Table of minimum direct gap and volume per atom for crystals of space group I-4

This table reports calculated minimum direct gap and volume per atom for 12 crystals of space group I-4. The calculations were made with PBEsol in VASP.

```
crystal     minimum direct gap (eV)  volume per atom (Å³)
AlTlHgTe4                     0.205                  33.1
MgAg2GeTe4                    0.222                  31.0
In2HgSe4                      0.510                  28.3
ZnCu2SiTe4                    0.518                  26.0
Al5BiP4                       1.359                  22.2
Al5SbP4                       1.552                  22.0
Na2CuPS4                      2.178                  20.4
HfSn5N8                       0.357                  15.0
BaCaZrHfO6                    3.892                  13.6
BaCaTiSnO6                    2.943                  12.6
HfGe5N8                       1.470                  11.9
YScV2O8                       2.500                  11.0
```

The volume per atom ranges from 11.0 Å³ for YScV2O8 to 33.1 Å³ for AlTlHgTe4. Where one crystal has a larger minimum direct gap than another, its volume per atom is in most cases smaller. The tendency does not hold for Al5BiP4 and HfSn5N8. The minimum direct gap is 1.359 eV for Al5BiP4 and 0.357 eV for HfSn5N8, so it is larger for Al5BiP4, whereas the volume per atom of Al5BiP4 (22.2 Å³) is larger than that of HfSn5N8 (15.0 Å³). Averaged over the 3 crystals that contain tellurium, the volume per atom is 30.0 Å³. For the rest of the table, the mean is 17.4 Å³.